# Films that contain oxygen: computed ionisation energy, minimum direct gap and electron affinity

Below are the ionisation energy, minimum direct gap and electron affinity of 19 films that contain oxygen. These were computed, not measured. We used PBE as run in CP2K. Before these calculations, the structures were relaxed with LDA.

| crystal | crystal structure | film | ionisation energy (eV) | minimum direct gap (eV) | electron affinity (eV) |
|---|---|---|---|---|---|
| TiSiO4(010) | Cmmm | 12.5 Å | 7.717 | 1.06 | 6.66 |
| HfTiO4(100) | P-42_1m | 7.0 Å | 7.697 | 2.74 | 4.99 |
| LiNbO3(11-20) | R3c | 7.6 Å | 7.253 | 2.70 | 4.56 |
| NbAlO4(010) | Cmmm | 6.5 Å | 7.195 | 2.92 | 4.27 |
| Zr2TeSO2(100) | P2_1 | 5.8 Å | 4.954 | 1.01 | 3.96 |
| MgTi2O5(001) | Cmcm | 9.9 Å | 6.105 | 2.65 | 3.81 |
| ZrSiO4(110) | I4_1/amd | 4.6 Å | 7.778 | 4.13 | 3.74 |
| LiGaO2(11-20) | R-3m | 4.3 Å | 5.424 | 2.19 | 3.34 |
| Bi2SeO2(101) | I4/mmm | 3.7 Å | 4.957 | 2.06 | 3.29 |
| Al2CO(11-20) | P-6m2 | 5.1 Å | 4.900 | 2.57 | 2.79 |
| ScZnAlO4(11-20) | R3m | 8.0 Å | 5.757 | 3.34 | 2.52 |
| ZrO2(110) | I4_1/amd | 5.6 Å | 6.567 | 4.09 | 2.47 |
| SrTiO3(100) | I4/mcm | 5.4 Å | 5.534 | 3.28 | 2.26 |
| NaNbO3(11-20) | R3c | 5.4 Å | 5.585 | 3.43 | 2.17 |
| MgSiO3(10-11) | R-3 | 15.6 Å | 5.477 | 3.52 | 1.97 |
| HfO2(100) | P4_2/nmc | 14.1 Å | 5.832 | 4.00 | 1.87 |
| LuScO3(11-20) | P3m1 | 5.1 Å | 4.016 | 2.82 | 1.39 |
| YAlO3(11-20) | P3m1 | 6.6 Å | 4.636 | 3.30 | 1.34 |
| RbScO2(11-20) | R-3m | 9.6 Å | 3.398 | 2.41 | 0.98 |

The electron affinity was largest for TiSiO4(010) (6.66 eV) and smallest for RbScO2(11-20) (0.98 eV). Ionisation energy and electron affinity tended to rise together. A higher ionisation energy usually came with a larger electron affinity. An exception appeared with ZrO2(110). Its ionisation energy of 6.567 eV exceeded the 4.954 eV of Zr2TeSO2(100). Its electron affinity of 2.47 eV was nonetheless smaller than that of Zr2TeSO2(100), which was 3.96 eV. The mean electron affinity was 4.43 eV for the 4 crystals that contain titanium. It was 2.71 eV for all other crystals. The ionisation energy was almost equal for TiSiO4(010) (7.717 eV) and ZrSiO4(110) (7.778 eV). The electron affinity was not: 6.66 eV and 3.74 eV.